Using VASP at the PBE level, we have calculated the outward shift of the neighbours and maximum shift of a host atom of 8 arsenic vacancies, and the table below sets them side by side.

<table>
<tr><th>crystal</th><th>crystal structure</th><th>defect</th><th>mean outward shift of neighbours (Å)</th><th>max. shift of a host atom (Å)</th></tr>
<tr><td>Al3Ga2SbAs4</td><td>R3m</td><td>As vacancy (site 2 of 4), cell of 29 atoms</td><td>-0.313</td><td>0.567</td></tr>
<tr><td>Al5GaAs5P</td><td>Pm</td><td>As vacancy (site 2 of 5), cell of 23 atoms</td><td>-0.171</td><td>0.544</td></tr>
<tr><td>Al6Sb2As3P</td><td>Cm</td><td>As vacancy (site 3 of 3), cell of 35 atoms</td><td>-0.268</td><td>0.455</td></tr>
<tr><td>Co2Cu2SbAs</td><td>P4mm</td><td>As vacancy, cell of 23 atoms</td><td>-0.046</td><td>0.209</td></tr>
<tr><td>Al2Ga2AsN3</td><td>P3m1</td><td>As vacancy, cell of 31 atoms</td><td>-0.289</td><td>0.407</td></tr>
<tr><td>Al5SbAs3P</td><td>R3m</td><td>As vacancy (site 3 of 3), cell of 29 atoms</td><td>-0.328</td><td>0.588</td></tr>
<tr><td>Li4ZnCd3As4</td><td>P-43m</td><td>As vacancy, cell of 23 atoms</td><td>-0.018</td><td>0.432</td></tr>
<tr><td>Tl3AsSe3</td><td>R3m</td><td>As vacancy, cell of 27 atoms</td><td>-0.758</td><td>2.205</td></tr>
</table>

We can see a general tendency here: where the maximum shift of a host atom is larger, the outward shift of the neighbours is mostly smaller. The tendency does not hold for the As vacancy in Al5GaAs5P and the As vacancy in Al2Ga2AsN3. With a larger maximum shift of a host atom (0.544 Å against 0.407 Å), the As vacancy in Al5GaAs5P still has a larger outward shift of the neighbours (-0.171 Å against -0.289 Å).